## Table of elastic constant C12, elastic constant C11 and shear modulus: crystals of space group P-43m

The table below lists the elastic constant C12, elastic constant C11 and shear modulus of 13 crystals of space group P-43m, all calculated with PET-OMAD-S in UPET 0.3.1.

```
crystal     C12 (GPa)  C11 (GPa)  shear modulus (GPa)
Cs4SnTe4          4.7         19                  4.7
Ca4SiBr4         20.4         45                  5.0
CaLi3GaTe4       23.2         54                 16.0
Li2Zn3Te4        28.2         53                 15.8
NaLiZn3Te4       28.9         49                  9.4
SiSn7            35.2         60                 17.6
Cd3HgS4          53.7         72                 16.5
Si5Ge3           57.1        125                 47.2
Ga4SbN3          88.9        173                 58.0
Ga4AsN3         102.1        194                 67.5
Ga4PN3          105.7        212                 78.5
B4PN3           153.7        533                239.0
Ta3SiC4         184.0        291                 70.0
```

There is a general trend in the table for the elastic constant C11 to be higher where the shear modulus is higher. One exception is SiSn7. Its shear modulus is higher than that of Cd3HgS4 (17.6 GPa against 16.5 GPa), yet its elastic constant C11 is lower (60 GPa against 72 GPa).